Computed band gap and refractive index at 589 nm for crystals that contain sulfur

The band gap and refractive index at 589 nm in this table rest on calculations with TASK in VASP and cover 7 crystals that contain sulfur. A separate method, HSE06, supplies the relaxed crystal structures used here.

```
crystal    structure  band gap (eV)  refractive index at 589 nm
Al2TeS2       I4_1md            3.8                         2.2
AlGaTeS2        Pmm2            3.3                         2.3
Ga2TeS2       I4_1md            3.1                         2.4
AlGaTeS2        Imm2            3.0                         2.3
CuBS2          I-42d            2.3                         2.8
CuBSeS    I2_12_12_1            2.2                         2.9
CaAg2S2        P-3m1            2.0                         2.6
```

- In most pairs of crystals, the one with the higher refractive index at 589 nm has the smaller band gap.
- Compared with AlGaTeS2 (Imm2), Ga2TeS2 has a higher refractive index at 589 nm (2.4 against 2.3) and still a band gap that is larger (3.1 eV against 3.0 eV).
- The table places CuBSeS at the top in refractive index at 589 nm with 2.9 and Al2TeS2 at the bottom with 2.2.
- The 4 crystals that contain tellurium have a mean refractive index at 589 nm of 2.3, the others a mean of 2.8.